Calculated minimum direct gaps for crystals that contain scandium

For 7 crystals that contain scandium, the minimum direct gaps were calculated with PBE using FLEUR, and the results are given below. The crystal structures had been relaxed with r2SCAN before these calculations. The mean atomic mass in the table is not a calculated result but follows directly from the formula.

| crystal | structure | minimum direct gap (eV) | mean atomic mass (u) |
|---|---|---|---|
| Sc2Ge2Te3S2 | Cm | 0.698 | 75.79 |
| LaScO3 | R-3c | 4.072 | 46.37 |
| ScTi2AuO6 | I-42m | 1.124 | 43.37 |
| ScInO3 | R32 | 3.170 | 41.55 |
| ScTi2CuO6 | I-42m | 0.784 | 30.02 |
| ScN | zinc blende | 2.426 | 29.48 |
| Sc4AlN5 | Immm | 0.812 | 27.68 |

No clear connection between the mean atomic mass and the minimum direct gap can be seen in this table. The mean atomic mass is almost equal for ScTi2CuO6 and ScN, at 30.02 u and 29.48 u, while the minimum direct gap differs clearly, at 0.784 eV and 2.426 eV. The minimum direct gap of LaScO3, 4.072 eV, is the largest value in the table, and that of Sc2Ge2Te3S2, 0.698 eV, is the smallest.